Each of the 15 crystals of space group P3m1 that contain oxygen below is given with its Poisson's ratio and maximum zone-centre phonon frequency without LO shift. These were calculated with MACE-MPA-0 in MACE 0.3.16.

```
crystal,Poisson's ratio,"max. phonon at Γ, no LO shift (cm⁻¹)"
LuBiO3,0.4298,454.5
NbAlCO,0.4142,715.6
MgCd2Co3O6,0.3999,541.2
NdYO3,0.3901,472.0
Zn3CuO4,0.3881,491.0
Zn2HgO3,0.3865,547.8
CdCo7O8,0.3768,530.2
CeYO3,0.3660,406.2
Mg4HfGeO8,0.3487,723.9
CaTiSO2,0.3411,574.0
Mg4GeSnO8,0.3345,708.5
LaGdTeO2,0.2890,371.9
LaGdSO2,0.2805,392.5
Mg4SiGeO8,0.2734,894.3
LuScAl2O6,0.2572,820.0
```

The maximum zone-centre phonon frequency without LO shift ranges from 371.9 cm⁻¹ for LaGdTeO2 to 894.3 cm⁻¹ for Mg4SiGeO8. No clear link between maximum zone-centre phonon frequency without LO shift and Poisson's ratio appears in these data. Of these crystals, 3 contain germanium. Their mean maximum zone-centre phonon frequency without LO shift is 775.6 cm⁻¹, against 526.4 cm⁻¹ for the others.